**Effective hole mass, minimum direct gap and mean nearest-neighbour distance for crystals of four elements**

The table below lists the effective hole mass, minimum direct gap and mean nearest-neighbour distance of 8 crystals of four elements, calculated with PBE in the unnamed code.

| crystal | hole mass (mₑ) | minimum direct gap (eV) | mean nearest-neighbour distance (Å) |
|---|---|---|---|
| RbCa2AsSe (I-4m2) | 1.337 | 0.811 | 2.93 |
| SiGe3Sn4N8 (P1) | 0.716 | 1.639 | 1.90 |
| SrLa4PbO8 (Amm2) | 2.754 | 3.253 | 2.41 |
| YSc4GaN6 (C2) | 0.397 | 1.343 | 2.23 |
| YAlGa2N4 (Pm) | 2.973 | 2.063 | 1.96 |
| CaTiSeO2 (P3m1) | 0.574 | 1.380 | 2.16 |
| Au2BiSbSe4 (Cc) | 1.475 | 1.057 | 2.54 |
| CsCuAuI3 (Ama2) | 1.661 | 1.064 | 2.93 |

There is a tendency for the mean nearest-neighbour distance to be smaller where the minimum direct gap is larger. This does not hold for SrLa4PbO8 and SiGe3Sn4N8. The minimum direct gap of SrLa4PbO8 is larger (3.253 eV against 1.639 eV), while its mean nearest-neighbour distance is larger (2.41 Å against 1.90 Å). Among these crystals, the largest minimum direct gap belongs to SrLa4PbO8, at 3.253 eV, and the smallest to RbCa2AsSe, at 0.811 eV.

These results say nothing about whether each crystal can be made. Several exist only on paper.